# Crystals of space group Cmm2: calculated maximum zone-centre phonon frequency without LO shift and volume per atom

Here we compare 13 crystals of space group Cmm2 in terms of their maximum zone-centre phonon frequency without LO shift and volume per atom. The values were computed with SevenNet-0, using SevenNet 0.13.0. The mean atomic mass column needs no calculation, since it is fixed by the formula of each crystal.

| crystal | mean atomic mass (u) | max. phonon at Γ, no LO shift (cm⁻¹) | volume per atom (Å³) |
|---|---|---|---|
| Zr3TaGe2C2 | 78 | 666 | 20.2 |
| HfTi2MoO8 | 42 | 732 | 11.6 |
| ZrTi2TaO8 | 41 | 683 | 11.8 |
| Ti2IrRuO8 | 43 | 697 | 11.0 |
| TiSiSn2O8 | 37 | 775 | 10.9 |
| Si5GeSn2 | 56 | 416 | 23.9 |
| HfTi2WO8 | 49 | 707 | 11.6 |
| HfTi2Pb3O9 | 69 | 729 | 13.8 |
| TiNbV2O8 | 31 | 733 | 11.1 |
| CdHg3Te2S2 | 129 | 222 | 31.7 |
| TiTaW2 | 149 | 226 | 16.7 |
| CuSn2O3 | 58 | 484 | 17.9 |
| SiGeSn2O8 | 39 | 793 | 10.7 |

As a rule, crystals with a larger volume per atom tend to have a lower maximum zone-centre phonon frequency without LO shift, though the tendency is not strict. A counterexample is provided by HfTi2MoO8 and Ti2IrRuO8. With a volume per atom of 11.6 Å³, HfTi2MoO8 lies above Ti2IrRuO8 at 11.0 Å³, but its maximum zone-centre phonon frequency without LO shift, at 732 cm⁻¹, is higher than the 697 cm⁻¹ found for Ti2IrRuO8.